This table lists 19 crystals that contain silicon with their shear modulus, mean nearest-neighbour distance and formation energy. All values were calculated with PET-OMAD-S in UPET.

<table>
<tr><th>crystal</th><th>structure</th><th>shear modulus (GPa)</th><th>mean nearest-neighbour distance (Å)</th><th>formation energy (eV/atom)</th></tr>
<tr><td>Zn2Si</td><td>antifluorite</td><td>9.23</td><td>2.52</td><td>0.100</td></tr>
<tr><td>SiGe4Sn8Pb3</td><td>P3m1</td><td>17.97</td><td>2.65</td><td>0.136</td></tr>
<tr><td>ZrSi2Ge2C</td><td>Cm</td><td>26.26</td><td>2.10</td><td>0.106</td></tr>
<tr><td>SrSi</td><td>Cmcm</td><td>28.16</td><td>2.84</td><td>−0.518</td></tr>
<tr><td>SrSi2</td><td>P4_132</td><td>30.95</td><td>2.66</td><td>−0.420</td></tr>
<tr><td>Si5Sn3</td><td>P-43m</td><td>30.99</td><td>2.46</td><td>0.132</td></tr>
<tr><td>ZrTiPd2Si4</td><td>Pm</td><td>37.20</td><td>2.45</td><td>−0.586</td></tr>
<tr><td>SiGe7</td><td>P3m1</td><td>41.97</td><td>2.43</td><td>0.009</td></tr>
<tr><td>Zn3Pt4Si3</td><td>P2/m</td><td>50.12</td><td>2.44</td><td>−0.554</td></tr>
<tr><td>Si3Ge7C2</td><td>Cm</td><td>51.80</td><td>2.19</td><td>0.346</td></tr>
<tr><td>PdPtSiGe</td><td>Pc</td><td>52.80</td><td>2.45</td><td>−0.601</td></tr>
<tr><td>Pd6Si2Ge</td><td>P-6</td><td>56.70</td><td>2.48</td><td>−0.720</td></tr>
<tr><td>Ti3Mo3Si5</td><td>Cm</td><td>66.51</td><td>2.44</td><td>−0.377</td></tr>
<tr><td>SiGeSnN4</td><td>Cc</td><td>72.24</td><td>1.80</td><td>−0.277</td></tr>
<tr><td>ZrSi3C4</td><td>Amm2</td><td>83.17</td><td>1.92</td><td>−0.012</td></tr>
<tr><td>HfMoSi4</td><td>Cmme</td><td>94.08</td><td>2.62</td><td>−0.496</td></tr>
<tr><td>Ir3Si2</td><td>P-3m1</td><td>95.96</td><td>2.41</td><td>−0.641</td></tr>
<tr><td>SiGe2Sn3C6</td><td>Cm</td><td>100.92</td><td>1.98</td><td>0.556</td></tr>
<tr><td>W4SiGe7</td><td>Imm2</td><td>142.07</td><td>2.65</td><td>−0.076</td></tr>
</table>

- As far as this table goes, formation energy does not follow mean nearest-neighbour distance in any clear way.
- Averaged over the 4 crystals that contain carbon, the formation energy is 0.249 eV/atom, against −0.326 eV/atom for the rest.
- SiGe4Sn8Pb3 and SrSi2 have nearly the same mean nearest-neighbour distance (2.65 Å and 2.66 Å) but clearly different formation energy: 0.136 eV/atom against −0.420 eV/atom.
- At the top end of the formation energy range stands SiGe2Sn3C6 with 0.556 eV/atom. The bottom end is Pd6Si2Ge with −0.720 eV/atom.